The Young's modulus, c-axis product of resistivity and mean free path and formation energy of crystals of space group P4/mmm

I used the unnamed code with PBEsol to calculate the Young's modulus, c-axis product of resistivity and mean free path and formation energy for 7 crystals of space group P4/mmm. The table gives the values I obtained.

| crystal | Young's modulus (GPa) | c-axis product of resistivity and mean free path (×10⁻¹⁶ Ω m²) | formation energy (eV/atom) |
|---|---|---|---|
| TiRu2Ge | 255.2 | 43.82 | -0.580 |
| TaAl3Ni2 | 224.9 | 12.11 | -0.536 |
| Sc2GaCu | 118.4 | 11.32 | -0.466 |
| TaCuIr2 | 341.2 | 28.83 | -0.402 |
| InNiCu2 | 137.4 | 8.48 | -0.029 |
| MgZr2Ti | 95.6 | 14.39 | -0.003 |
| Cu2PtW | 102.1 | 13.23 | 0.315 |

- The formation energy ranges from -0.580 eV/atom for TiRu2Ge to 0.315 eV/atom for Cu2PtW.
- The formation energy and the Young's modulus mostly move in opposite directions: when the formation energy is higher, the Young's modulus is usually lower.
- For TaCuIr2 and TaAl3Ni2, the relation is reversed. The formation energy of TaCuIr2 is higher (-0.402 eV/atom against -0.536 eV/atom), but its Young's modulus is higher (341.2 GPa against 224.9 GPa).